**Table: maximum shift of a host atom and outward shift of the neighbours of point defects in crystals that contain germanium**

The table lists 11 point defects in crystals that contain germanium together with their maximum shift of a host atom and outward shift of the neighbours. All values were calculated with r2SCAN in VASP 6.6.1.

```
crystal,crystal structure,defect,max. shift of a host atom (Å),mean outward shift of neighbours (Å)
Si5Ge7N16,P1,"Ge vacancy (site 6 of 7), cell of 27 atoms",0.791,0.34
SiGe7Sn4,P3m1,"Sn vacancy (site 2 of 4), cell of 35 atoms",0.587,-0.56
SiGe,Ama2,"Ge vacancy (next to 3 Ge and 1 Si), cell of 31 atoms",0.354,-0.26
SiGe2,P3m1,"Si vacancy (site 2 of 2), cell of 23 atoms",0.343,-0.09
Ru4SiGe3,R3,"Ru-on-Si antisite, cell of 32 atoms",0.309,0.06
W3MoSi6Ge2,Pm,"Si vacancy (next to 4 Ge, 1 Mo, 1 Si and 4 W), cell of 23 atoms",0.164,-0.03
SiGeSn2O8,C2/m,"Ge-on-Sn antisite, cell of 36 atoms",0.131,-0.11
Zr4Co7Ge6,Im-3m,"Zr-on-Co antisite (6-fold site), cell of 34 atoms",0.107,0.11
Ge2SiN4,spinel,"Si-on-Ge antisite, cell of 28 atoms",0.073,-0.06
W2Si3Ge,Amm2,"Si-on-W antisite (next to 2 Ge and 8 Si), cell of 36 atoms",0.064,0.03
Si4GeSn3,P3m1,"Ge-on-Si antisite (site 3 of 4), cell of 32 atoms",0.041,0.04
```

The maximum shift of a host atom is largest for the Ge vacancy in Si5Ge7N16 (0.791 Å) and smallest for the Ge-on-Si antisite in Si4GeSn3 (0.041 Å). Put the outward shift of the neighbours column next to the maximum shift of a host atom column and no pattern appears. In this set there is no clear link between them.